**Calculated values of electron affinity, ionisation energy and band gap for films that contain mercury**

The table lists the electron affinity, ionisation energy and band gap of 7 films that contain mercury, calculated with revTPSS in VASP. These calculations were performed on structures previously relaxed with PBEsol.

| crystal | crystal structure | film | electron affinity (eV) | ionisation energy (eV) | band gap (eV) |
|---|---|---|---|---|---|
| Na4HgP2(11-20) | R-3m | 12.4 Å | 2.676 | 3.50 | 0.83 |
| HgS(10-10) | P6_3mc | 3.6 Å | 4.096 | 5.11 | 1.01 |
| CdHgTeSe(11-20) | R3m | 8.9 Å | 4.113 | 5.27 | 1.16 |
| MgHgTeSe(11-20) | P3m1 | 8.9 Å | 4.281 | 5.75 | 1.46 |
| HgTe(110) | – | 12 Å, Te at the surface | 4.312 | 4.83 | 0.52 |
| Hg2SeS(11-20) | P3m1 | 8.5 Å | 4.582 | 5.57 | 0.98 |
| Hg5Te3Se2(110) | – | 12 Å, Se at the surface | 4.753 | 5.08 | 0.33 |

Among these crystals, the ionisation energy reached its maximum of 5.75 eV for MgHgTeSe(11-20) and its minimum of 3.50 eV for Na4HgP2(11-20). A tendency was seen for the band gap to be larger in crystals with a higher ionisation energy. For Hg5Te3Se2(110) and Na4HgP2(11-20), the relation was reversed: Hg5Te3Se2(110) had the higher ionisation energy (5.08 eV, compared with 3.50 eV), yet its band gap (0.33 eV) was smaller than that of Na4HgP2(11-20) (0.83 eV). The crystals HgS(10-10) and Hg5Te3Se2(110) had nearly the same ionisation energy (5.11 eV and 5.08 eV) but clearly different values of band gap (1.01 eV and 0.33 eV). Averaged over the 4 crystals that contain selenium, the ionisation energy was 5.42 eV, whereas the average over the rest was 4.48 eV.